Table of Fermi velocity and density of states near the Fermi level for crystals of two elements

We calculate the Fermi velocity and density of states near the Fermi level of 10 crystals of two elements with r2SCAN+rVV10, using VASP, and collect the results in the table below. You start from structures that were already relaxed with rev-vdW-DF2. The mean atomic mass is not a result of the calculations. It follows directly from the formula.

```
crystal	mean Fermi velocity (×10⁵ m/s)	DOS within 0.2 eV of the Fermi level (states/eV per atom)	mean atomic mass (u)
IrTe2 (CdI2 type)	5.95	0.6	149
WS2 (CdI2 type)	4.61	0.4	83
FeBr2 (CdI2 type)	1.59	0.8	72
FeI2 (CdI2 type)	1.41	0.9	103
FeCl2 (CdI2 type)	1.69	0.7	42
FeTe (P4/nmm)	4.00	0.6	92
RhTe2 (CdI2 type)	6.54	0.5	119
HgSe (Cmcm)	5.75	0.4	140
FeS (NiAs type)	2.94	0.8	44
CuBr2 (C2/m)	3.45	0.7	74
```

- In general, a higher density of states near the Fermi level goes with a lower Fermi velocity in this table.
- The tendency breaks for IrTe2 and WS2. With 0.6 states/eV per atom against 0.4 states/eV per atom, the density of states near the Fermi level of IrTe2 is higher, yet its Fermi velocity (5.95 ×10⁵ m/s) is higher than that of WS2 (4.61 ×10⁵ m/s).
- Down one group, the density of states near the Fermi level rises steadily: FeCl2 0.7 states/eV per atom, FeBr2 0.8 states/eV per atom, FeI2 0.9 states/eV per atom.